**Mean nearest-neighbour distance and density for crystals that contain gold**

Calculations with AM05 in SIESTA 5.4.2 provided the mean nearest-neighbour distance and density for the 10 crystals that contain gold in the following table. Mean atomic masses were obtained from the formulas, not from the calculations.

```
crystal	structure	mean nearest-neighbour distance (Å)	mean atomic mass (u)	density (g/cm³)
CdAu	R-3m	2.8973	154.69	14.24
AuPd	R-3m	2.8131	151.69	15.96
CsKAu2	P4/mmm	3.5283	141.49	6.95
CaCdAu2	Heusler	2.9720	136.61	11.22
AuHgSn8	C222	2.8896	134.72	8.63
Ag2AuPd	P-6m2	2.8121	129.78	13.23
Sc2CuAu	P4/mmm	2.8416	87.61	8.24
Ga2Au2C3	R3m	2.0182	81.35	9.64
NaAuO	Cmme	2.0723	78.65	6.97
ScAuO2	P6_3/mmc	2.0644	68.48	8.35
```

- Among these crystals, the largest mean nearest-neighbour distance belongs to CsKAu2, at 3.5283 Å, and the smallest to Ga2Au2C3, at 2.0182 Å.
- There is a tendency for the mean atomic mass to be higher where the mean nearest-neighbour distance is larger.
- One case against the tendency: CsKAu2, with a larger mean nearest-neighbour distance than CdAu (3.5283 Å against 2.8973 Å), has a mean atomic mass of 141.49 u, which is lower than the 154.69 u of CdAu.
- A close match in mean nearest-neighbour distance does not mean a close match in mean atomic mass: Ag2AuPd and Sc2CuAu have 2.8121 Å and 2.8416 Å, but 129.78 u and 87.61 u.